The surface energy and mean nearest-neighbour distance given here for 9 films with (001) faces are calculated values (SevenNet-l3i5+D3(BJ), SevenNet 0.13.0).

| crystal | crystal structure | film | surface energy (J/m²) | mean nearest-neighbour distance (Å) |
|---|---|---|---|---|
| KF(001) | rock salt | 16.3 Å | 0.34 | 2.661 |
| LiErO2(001) | I4_1/amd | 7.8 Å | 1.06 | 2.213 |
| ZrO2(001) | rutile | 8.1 Å | 2.02 | 2.027 |
| ZrTiO4(001) | C2/m | 7.2 Å | 1.47 | 1.935 |
| LiAlO2(001) | P4_12_12 | 9.4 Å | 1.95 | 1.775 |
| Al2O3(001) | C2/m | 5.4 Å | 1.27 | 1.756 |
| SiGeO4(001) | P2_1/c | 9.4 Å | 1.95 | 1.733 |
| SiO2(001) | rutile | 6.7 Å | 2.99 | 1.710 |
| BeO(001) | P4_2/mnm | 12.1 Å | 2.11 | 1.587 |

- In general, the surface energy is lower where the mean nearest-neighbour distance is larger.
- An exception is ZrO2(001): its mean nearest-neighbour distance is larger than that of Al2O3(001) (2.027 Å against 1.756 Å), yet its surface energy is higher (2.02 J/m² against 1.27 J/m²).
- Among the listed crystals, the surface energy is highest for SiO2(001) (2.99 J/m²) and lowest for KF(001) (0.34 J/m²).